### Poisson's ratio, transverse speed of sound, elastic constant C12 and volume per atom for a set of crystals that contain carbon

This table holds calculated Poisson's ratio, transverse speed of sound, elastic constant C12 and volume per atom for 13 crystals that contain carbon. The method is PET-OMat-S, the program UPET.

| crystal | structure | Poisson's ratio | transverse speed of sound (km/s) | C12 (GPa) | volume per atom (Å³) |
|---|---|---|---|---|---|
| GeSn2C | P-4m2 | 0.29 | 2.32 | 47.5 | 22.64 |
| Si4Ge4SnC | R3m | 0.28 | 2.91 | 48.0 | 20.82 |
| Li6CS | P-6m2 | 0.34 | 3.08 | 54.9 | 12.29 |
| ZrTaC | P3m1 | 0.31 | 2.67 | 82.1 | 15.46 |
| Ta2Si3C5 | R3m | 0.28 | 3.81 | 93.3 | 11.98 |
| TaCr3CN3 | P3m1 | 0.23 | 4.52 | 100.0 | 9.06 |
| Cr6AlSiC4 | P-6m2 | 0.25 | 4.54 | 100.9 | 10.10 |
| Hf2SiC | R-3m | 0.31 | 2.54 | 107.4 | 15.65 |
| Zr2Hf2C3N | R-3m | 0.21 | 4.14 | 119.2 | 12.61 |
| Hf2NbCN2 | P3m1 | 0.26 | 3.53 | 145.8 | 11.71 |
| Ti6NbCrC4 | P-6m2 | 0.36 | 3.33 | 154.9 | 12.60 |
| HfVWC3 | P3m1 | 0.24 | 3.93 | 169.6 | 10.65 |
| VW2CN2 | P3m1 | 0.25 | 3.97 | 193.7 | 9.96 |

Ti6NbCrC4 has the highest Poisson's ratio, 0.36, and Zr2Hf2C3N the lowest, 0.21. A higher transverse speed of sound tends to go with a lower Poisson's ratio. Compare Ti6NbCrC4 with GeSn2C: transverse speed of sound 3.33 km/s against 2.32 km/s, Poisson's ratio 0.36 against 0.29. The transverse speed of sound of Ti6NbCrC4 is higher, and still its Poisson's ratio is higher. For the 4 crystals that contain nitrogen, the mean Poisson's ratio is 0.24. For the rest it is 0.30.